The table lists the minimum direct gap, effective electron mass and effective hole mass of 8 crystals of three elements, calculated with PBEsol in GPAW 26.7.0. These calculations start from structures relaxed with HSE06. The mean atomic mass is not a calculated result. It follows directly from the formula.

```
crystal            minimum direct gap (eV)  electron mass (mₑ)  mean atomic mass (u)  hole mass (mₑ)
BeGeN2 (I-42d)                        3.29                 0.4                    27           0.552
GaAsO3 (R3m)                          3.03                 0.4                    39           1.566
InAsO3 (R3m)                          2.84                 0.5                    48           2.124
Bi2SeO2 (I4/mmm)                      1.37                 0.2                   106           0.485
B2AsP (P-4m2)                         0.89                 0.3                    32           0.260
Ag2SiSe3 (Cmc2_1)                     0.72                 0.1                    80           0.659
B2SbAs (P-4m2)                        0.51                 0.3                    55           0.233
AuSbTe (C2/c)                         0.47                 0.2                   149           0.178
```

The effective electron mass ranges from 0.1 mₑ for Ag2SiSe3 to 0.5 mₑ for InAsO3. There is a tendency for the mean atomic mass to be lower when the effective electron mass is larger. InAsO3 and B2AsP go against this tendency. InAsO3 has the larger effective electron mass (0.5 mₑ against 0.3 mₑ), yet its mean atomic mass is higher: 48 u against 32 u. The mean effective electron mass is 0.4 mₑ among the 4 crystals that contain arsenic and 0.2 mₑ among the rest.